Surface energy and work function of films with (100) faces

For 11 films with (100) faces, we calculated the surface energy and work function with PBE, using GPAW. The results are collected in the table below.

| crystal | crystal structure | film | surface energy (J/m²) | work function (eV) |
|---|---|---|---|---|
| YTaGa6(100) | I4mm | 6.0 Å | 1.13 | 4.14 |
| Rh2SiGe(100) | Pmn2_1 | 9.6 Å | 1.49 | 4.62 |
| LaAl3Au(100) | I4mm | 8.8 Å | 1.21 | 4.01 |
| TiNiSi(100) | Pnma | 9.2 Å | 2.65 | 4.70 |
| ZrGe(100) | Pnma | 3.5 Å | 1.94 | 3.19 |
| FeCo(100) | C2/m | 8.5 Å | 2.51 | 4.07 |
| Ta4WC5(100) | I4/m | 3.5 Å | 2.23 | 4.10 |
| Co2SiGe(100) | P2_1 | 13.6 Å | 1.44 | 4.52 |
| VAl3(100) | I4/mmm | 7.5 Å | 1.88 | 4.46 |
| TaNbC2(100) | C2/m | 22.4 Å | 1.51 | 3.65 |
| NiSi(100) | Pmmn | 9.0 Å | 1.48 | 4.77 |

For these crystals, knowing the work function tells you little about the surface energy.